## Computed values: basal-plane lattice thermal conductivity at 300 K and Young's modulus of crystals that contain niobium

The table lists 6 crystals that contain niobium with their basal-plane lattice thermal conductivity at 300 K and Young's modulus. All values were calculated with PBEsol in Quantum ESPRESSO 7.5.

| crystal | basal-plane lattice thermal conductivity at 300 K (W/(m K)) | Young's modulus (GPa) |
|---|---|---|
| NaNbSe2 (P6_3/mmc) | 11.11 | 106.0 |
| NaNbS2 (P6_3/mmc) | 18.66 | 130.4 |
| LiNbO2 (P6_3/mmc) | 29.56 | 267.6 |
| NbAlO4 (I-4m2) | 16.64 | 178.0 |
| NbGaO4 (I-4m2) | 8.51 | 132.1 |
| NaNbO2 (P6_3/mmc) | 41.60 | 232.5 |

The highest basal-plane lattice thermal conductivity at 300 K belongs to NaNbO2, with 41.60 W/(m K). The lowest basal-plane lattice thermal conductivity at 300 K belongs to NbGaO4, with 8.51 W/(m K). On the whole, a crystal with a higher Young's modulus also has a higher basal-plane lattice thermal conductivity at 300 K. This is a tendency, not a law.

Compare LiNbO2 and NaNbO2. LiNbO2 has the higher Young's modulus, 267.6 GPa against 232.5 GPa. But its basal-plane lattice thermal conductivity at 300 K, 29.56 W/(m K), is lower than the 41.60 W/(m K) of NaNbO2. Look at this series, where one element moves down a group: NaNbO2 41.60 W/(m K), NaNbS2 18.66 W/(m K), NaNbSe2 11.11 W/(m K). The basal-plane lattice thermal conductivity at 300 K falls at every step.